**Computed surface energy, electron affinity and minimum direct gap for films with (100) faces**

The data set covers 19 films with (100) faces. For each of them it gives the surface energy, electron affinity and minimum direct gap, calculated with PBE using the unnamed plane-wave code.

| crystal | crystal structure | film | surface energy (J/m²) | electron affinity (eV) | minimum direct gap (eV) |
|---|---|---|---|---|---|
| TiSiO4(100) | Cmmm | 9.4 Å | 0.7 | 6.747 | 0.685 |
| SnSiO4(100) | I-4 | 5.3 Å | 0.6 | 5.230 | 2.562 |
| InHO2(100) | Pmn2_1 | 16.7 Å | 1.1 | 4.879 | 1.572 |
| TaVO5(100) | Pmn2_1 | 7.5 Å | 0.4 | 4.833 | 2.037 |
| TiWO5(100) | Pmn2_1 | 7.6 Å | 0.4 | 4.696 | 2.365 |
| ZrSO(100) | P4/nmm | 14.4 Å | 0.7 | 4.603 | 1.288 |
| Li3PSe2S2(100) | P-42_1m | 9.2 Å | 0.2 | 3.892 | 2.099 |
| Cd5Se4S(100) | Imm2 | 4.3 Å | 0.2 | 3.882 | 1.923 |
| HfTiO4(100) | C2/m | 15.4 Å | 0.9 | 3.765 | 2.519 |
| Sn4PbTe4Se(100) | I4mm | 4.5 Å | 0.1 | 3.715 | 1.051 |
| Sr2ZrSnO6(100) | P4/mbm | 8.7 Å | 1.0 | 3.697 | 2.227 |
| Ag2S(100) | Cmcm | 4.6 Å | 0.1 | 3.455 | 2.293 |
| La4Se3N2(100) | Pnnm | 10.8 Å | 0.8 | 3.447 | 0.986 |
| LaAgSO(100) | P4/nmm | 12.3 Å | 0.8 | 2.893 | 1.137 |
| Mg4Zn3O7(100) | C2/m | 9.5 Å | 1.1 | 2.851 | 2.366 |
| Ca4P2O(100) | I4/mmm | 11.3 Å | 0.9 | 2.701 | 0.226 |
| SrCaTi2O6(100) | I-42m | 5.5 Å | 0.7 | 2.394 | 3.201 |
| ZrO2(100) | P4_2/nmc | 10.9 Å | 0.9 | 2.379 | 3.575 |
| Rb2SnO2(100) | P2_12_12_1 | 8.8 Å | 0.2 | 0.842 | 1.749 |

Sorting the entries by electron affinity does not put them in any recognisable order of minimum direct gap. With electron affinity values of 3.765 eV and 3.715 eV, HfTiO4(100) and Sn4PbTe4Se(100) are almost alike in this respect. Their minimum direct gap, however, differs clearly, at 2.519 eV and 1.051 eV. At the top end of the minimum direct gap range stands ZrO2(100) with 3.575 eV. The bottom end is Ca4P2O(100) with 0.226 eV.